Maximum shift of a host atom and outward shift of the neighbours in a set of point defects in crystals that contain potassium

The following table covers 17 point defects in crystals that contain potassium. Their maximum shift of a host atom and outward shift of the neighbours are not measured values but results of PET-OMat-S+D3(BJ) calculations that I carried out with UPET.

```
crystal     crystal structure                                                               defect  max. shift of a host atom (Å)  mean outward shift of neighbours (Å)
K6Si2O7                P2_1/c                            K vacancy (site 1 of 3), cell of 29 atoms                          0.485                                  0.13
KLuF4                    R-3m                                   K-on-Lu antisite, cell of 24 atoms                          0.365                                  0.29
K3NaS2O8                P-3m1                                          S vacancy, cell of 27 atoms                          0.355                                 −0.17
KAuS                     Cmcm                                          S vacancy, cell of 23 atoms                          0.340                                 −0.17
CsKMnH6                 F-43m                                          K vacancy, cell of 35 atoms                          0.312                                  0.31
K4ZnAs2                  R-3m                            K vacancy (9-fold site), cell of 27 atoms                          0.286                                 −0.07
Rb3K3Au2O2              P-4m2                     K-on-Rb antisite (site 1 of 2), cell of 30 atoms                          0.272                                 −0.09
KGa3                    I-4m2                           K vacancy (16-fold site), cell of 23 atoms                          0.263                                 −0.06
KNaCl2                 P4/mmm                                         Na vacancy, cell of 31 atoms                          0.258                                  0.25
K4ICl3                  Pm-3m                           K vacancy (next to 6 Cl), cell of 31 atoms                          0.203                                  0.20
K4Br3Cl                 Im-3m                                          K vacancy, cell of 31 atoms                          0.191                                  0.09
KNiF3        cubic perovskite                                         Ni vacancy, cell of 39 atoms                          0.185                                  0.18
KCd4P3                   R-3m  K vacancy, −3% biaxial strain in the (0001) plane, cell of 31 atoms                          0.163                                 −0.05
K2NiF4                 I4/mmm                            F vacancy (2-fold site), cell of 27 atoms                          0.158                                  0.12
KLaZnH6                  P3m1                                          K vacancy, cell of 53 atoms                          0.135                                 −0.01
K2TaNbO6                Fm-3m                                         Ta vacancy, cell of 39 atoms                          0.112                                  0.10
K2BrCl                 P4/mmm                                         Cl vacancy, cell of 31 atoms                          0.110                                  0.10
```

Although the maximum shift of a host atom is almost equal for the K vacancy in KGa3 (0.263 Å) and the Na vacancy in KNaCl2 (0.258 Å), the outward shift of the neighbours is −0.06 Å for the K vacancy in KGa3 and 0.25 Å for the Na vacancy in KNaCl2. In this table, the maximum shift of a host atom and the outward shift of the neighbours show no clear relation to each other. The 3 crystals that contain fluorine have a mean outward shift of the neighbours of 0.20 Å, and the others one of 0.04 Å.